Table of Young's modulus and mean nearest-neighbour distance for crystals of four elements

For 9 crystals of four elements, the table gives the Young's modulus and mean nearest-neighbour distance as calculated with SevenNet-l3i5+D3(BJ) in SevenNet 0.13.0.

| crystal | structure | Young's modulus (GPa) | mean nearest-neighbour distance (Å) |
|---|---|---|---|
| Zr2SiGeO8 | I-4m2 | 223.0 | 1.7714 |
| ScGaCu2O4 | C2/m | 125.1 | 1.8921 |
| Cd2GeSnO6 | R3 | 187.7 | 1.9991 |
| LaLuAl2O6 | P4/mmm | 292.7 | 1.9998 |
| MgHf2CdO6 | R3 | 151.1 | 2.0651 |
| La2YScO6 | R3 | 149.1 | 2.1845 |
| RbY2AgF8 | P2/m | 65.0 | 2.3003 |
| Li2YBiS4 | C2/m | 68.8 | 2.6786 |
| MgCd3Te2Se2 | P3m1 | 30.6 | 2.6977 |

In most cases, a crystal with a larger mean nearest-neighbour distance has a lower Young's modulus. Against this tendency, LaLuAl2O6 has a larger mean nearest-neighbour distance than ScGaCu2O4 (1.9998 Å against 1.8921 Å) and still a higher Young's modulus (292.7 GPa against 125.1 GPa).

Although Cd2GeSnO6 and LaLuAl2O6 match closely in mean nearest-neighbour distance, at 1.9991 Å and 1.9998 Å, their Young's modulus is clearly different, 187.7 GPa against 292.7 GPa. The mean nearest-neighbour distance ranges from 1.7714 Å for Zr2SiGeO8 to 2.6977 Å for MgCd3Te2Se2.